Calculations with PBE+D3(BJ) in GPAW 26.7.0 give the formation energy and lattice parameter c for the 6 crystals of space group P-1 that contain selenium in the table below. The mean atomic mass column is read off the formula of each crystal and was not calculated.

<table>
<tr><th>crystal</th><th>mean atomic mass (u)</th><th>formation energy (eV/atom)</th><th>c (Å)</th></tr>
<tr><td>ZrHf3Se8</td><td>104.9</td><td>-1.34</td><td>9.603</td></tr>
<tr><td>NbSeSBr2</td><td>72.7</td><td>-0.97</td><td>7.336</td></tr>
<tr><td>Sn3Se2S4</td><td>71.4</td><td>-0.49</td><td>6.946</td></tr>
<tr><td>Pt2Se3S</td><td>109.9</td><td>-0.39</td><td>7.442</td></tr>
<tr><td>Sn3Se4S2</td><td>81.8</td><td>-0.43</td><td>7.034</td></tr>
<tr><td>Sb8Te10SeS</td><td>118.1</td><td>-0.15</td><td>10.225</td></tr>
</table>

As a rule of thumb, a higher mean atomic mass goes with a larger lattice parameter c in this table, with some exceptions. Pt2Se3S and ZrHf3Se8 go against the tendency. Although the mean atomic mass of Pt2Se3S is higher (109.9 u versus 104.9 u), its lattice parameter c is smaller than that of ZrHf3Se8 (7.442 Å versus 9.603 Å). The lattice parameter c is largest for Sb8Te10SeS, at 10.225 Å, and smallest for Sn3Se2S4, at 6.946 Å.